Density, mean nearest-neighbour distance and longitudinal speed of sound of crystals of space group Pmmm that contain molybdenum

Below are density, mean nearest-neighbour distance and longitudinal speed of sound of 9 crystals of space group Pmmm that contain molybdenum. They come from MACE-MPA-0 calculations run in MACE 0.3.16.

| crystal | density (g/cm³) | mean nearest-neighbour distance (Å) | longitudinal speed of sound (km/s) |
|---|---|---|---|
| Ti3MoN4 | 6.36 | 2.097 | 8.411 |
| Re3MoO12 | 6.37 | 1.890 | 7.429 |
| TaNbAl12Mo2 | 5.47 | 2.653 | 7.317 |
| Zr2Al12WMo | 5.15 | 2.709 | 6.966 |
| TiAl2Mo | 5.30 | 2.682 | 6.783 |
| Ni2RuMo | 10.11 | 2.572 | 6.189 |
| FePt2Mo | 15.25 | 2.710 | 5.202 |
| FeCu2Mo | 8.95 | 2.508 | 5.163 |
| ReW6Mo | 17.86 | 2.583 | 4.895 |

Of all entries, Ti3MoN4 has the highest longitudinal speed of sound (8.411 km/s). ReW6Mo has the lowest (4.895 km/s). Sorting by the density roughly sorts the crystals by the longitudinal speed of sound in reverse.

The tendency does not hold for Ti3MoN4 and Zr2Al12WMo. Ti3MoN4 has a higher density (6.36 g/cm³ vs. 5.15 g/cm³). Its longitudinal speed of sound is nonetheless higher (8.411 km/s vs. 6.966 km/s). Re3MoO12 and TiAl2Mo are another exception. Re3MoO12 has the higher density, at 6.37 g/cm³ against 5.30 g/cm³. Yet its longitudinal speed of sound is higher, at 7.429 km/s against 6.783 km/s.